Table contents: minimum direct gap, ionisation energy and electron affinity of 14 sheets that contain sulfur, from MS2 calculations performed with GPAW 26.7.0. Structural relaxation was performed with PBE+D3(BJ) before the property calculations.

| crystal | form | minimum direct gap (eV) | ionisation energy (eV) | electron affinity (eV) |
|---|---|---|---|---|
| SnS2 | single layer | 2.2 | 7.038 | 5.06 |
| GaSBr | 2 layers | 1.9 | 6.654 | 4.87 |
| InS | single layer | 2.3 | 6.604 | 4.39 |
| HfS2 | 3 layers | 2.1 | 6.600 | 5.26 |
| Al2SeS | single layer | 3.1 | 6.361 | 3.95 |
| GaS | parallel, S over Ga | 2.7 | 6.172 | 3.89 |
| MoS2 | single layer | 1.8 | 6.095 | 4.33 |
| WMoS4 | single layer | 1.8 | 5.974 | 4.16 |
| HfSeS | 4 layers | 0.8 | 5.968 | 5.34 |
| GaInSeS | 3 layers | 1.3 | 5.860 | 4.58 |
| WS2 | single layer | 2.0 | 5.838 | 3.87 |
| PtS2 | 2 layers | 1.5 | 5.709 | 4.68 |
| Sb2S3 | 2 layers | 0.6 | 5.657 | 5.10 |
| WSeS | 4 layers | 1.8 | 4.592 | 3.65 |

The minimum direct gap of Al2SeS, 3.1 eV, is the maximum of the set. The minimum, 0.6 eV, belongs to Sb2S3. The data show a general trend of minimum direct gap rising with ionisation energy. GaSBr deviates from this trend: its ionisation energy (6.654 eV) exceeds that of GaS (6.172 eV), yet its minimum direct gap (1.9 eV) is smaller than that of GaS (2.7 eV).